### Volume per atom, band gap and formation energy of crystals that contain oxygen

Below are 11 crystals that contain oxygen. We calculated their volume per atom, band gap and formation energy with r2SCAN+rVV10, using VASP 6.6.1.

| crystal | structure | volume per atom (Å³) | band gap (eV) | formation energy (eV/atom) |
|---|---|---|---|---|
| LaScAl2O6 | P-3m1 | 11.776 | 4.00 | -3.4681 |
| LaNbSi2O8 | I-4m2 | 11.778 | 2.67 | -3.1203 |
| Mn3TeO6 | R-3 | 11.957 | 0.60 | -1.7927 |
| CdGe2SnO7 | C2 | 12.830 | 2.58 | -1.8197 |
| ZrTiPb2O6 | Fm-3m | 13.062 | 2.75 | -2.7196 |
| NaCNO | Cm | 13.242 | 5.09 | -1.0553 |
| Cu7AuO4 | P2/m | 13.287 | 0.65 | -0.4489 |
| Ba2ZrTiO6 | P4mm | 13.830 | 2.86 | -3.6267 |
| Ba2TiPbO6 | P4mm | 14.296 | 1.44 | -2.7697 |
| Sn6O | P-31c | 23.168 | 0.00 | -0.0919 |
| Sn4Te2Se3S2O | Pm | 25.521 | 0.00 | -0.4393 |

Crystals with a larger band gap tend to have a lower formation energy. Not all crystals follow it. NaCNO has a larger band gap than LaNbSi2O8, 5.09 eV versus 2.67 eV. Its formation energy, however, is higher: -1.0553 eV/atom versus -3.1203 eV/atom. Of the crystals listed, 3 contain tin. Their band gap averages 0.86 eV, against 2.51 eV for the others.